## Films that contain magnesium: electron affinity, ionisation energy and minimum direct gap

The electron affinity, ionisation energy and minimum direct gap given here for 8 films that contain magnesium came from HSE06@PBE calculations run in GPAW. The crystal structures had been relaxed with PBE before these calculations.

```
crystal           crystal structure    film  electron affinity (eV)  ionisation energy (eV)  minimum direct gap (eV)
MgZnO2(010)                  Pmc2_1  17.0 Å                     4.1                    7.77                     3.73
MgBe3O4(11-20)                 P3m1   5.7 Å                     1.8                    7.56                     5.75
MgZn2CdO4(11-20)               P3m1   5.0 Å                     4.1                    7.10                     3.00
MgSiN2(010)                  Pna2_1  16.2 Å                     2.1                    6.41                     4.49
MgHg2SeS2(11-20)               P3m1   6.4 Å                     4.2                    6.38                     2.14
Mg3Te2Se(10-10)              P6_3mc   7.8 Å                     3.2                    6.21                     3.01
CaMg2Sb2(0001)                P-3m1   7.6 Å                     2.1                    4.37                     2.23
Mg2Ge(111)             antifluorite  11.1 Å                     2.6                    3.53                     1.23
```

The minimum direct gap was largest for MgBe3O4(11-20) and smallest for Mg2Ge(111), with values of 5.75 eV and 1.23 eV. A larger minimum direct gap tended to go with a higher ionisation energy in this table. Not every pair followed it. MgBe3O4(11-20) had a larger minimum direct gap than MgZnO2(010) (5.75 eV against 3.73 eV), but an ionisation energy of 7.56 eV, which was lower than the 7.77 eV of MgZnO2(010). The 3 crystals that contain oxygen averaged 4.16 eV in minimum direct gap, while all other crystals averaged 2.62 eV.